Band gap and effective hole mass of crystals that contain molybdenum

This table covers 10 crystals that contain molybdenum. The columns give band gap and effective hole mass, calculated with LDA in PySCF 2.15.1. The crystal structures were relaxed beforehand with PBE+D3(BJ), a different method. The column for mean atomic mass is not a result of the calculations. It is taken from the formula.

| crystal | mean atomic mass (u) | band gap (eV) | hole mass (mₑ) |
|---|---|---|---|
| WMo3S8 (Pmm2) | 60.68 | 0.73 | 0.680 |
| WMo3TeS7 (P3m1) | 68.64 | 0.35 | 1.028 |
| W2Mo2SeS7 (Pm) | 71.91 | 0.79 | 0.681 |
| WMoSeS3 (Cm) | 75.82 | 0.80 | 0.690 |
| Mo4Se7S (P3m1) | 80.72 | 0.53 | 1.007 |
| MoSe2 (P6_3/mmc) | 84.63 | 0.70 | 0.844 |
| W2Mo2Se5S3 (P3m1) | 87.55 | 0.53 | 0.878 |
| W2MoSe3S3 (Cm) | 88.52 | 0.84 | 0.723 |
| WMoSe4 (Pmma) | 99.28 | 0.73 | 0.857 |
| MoTeSe (R3m) | 100.84 | 0.53 | 0.946 |

Crystals with a larger effective hole mass mostly have a smaller band gap. Compare W2MoSe3S3 and WMo3S8. For W2MoSe3S3, the effective hole mass is 0.723 mₑ, for WMo3S8 it is 0.680 mₑ. So the effective hole mass of W2MoSe3S3 is larger. But the band gap of W2MoSe3S3, 0.84 eV, is larger than that of WMo3S8, 0.73 eV. W2MoSe3S3 has the largest band gap in the table, 0.84 eV. The smallest band gap belongs to WMo3TeS7, with 0.35 eV. With LDA, calculated band gaps are usually too small compared with measurement.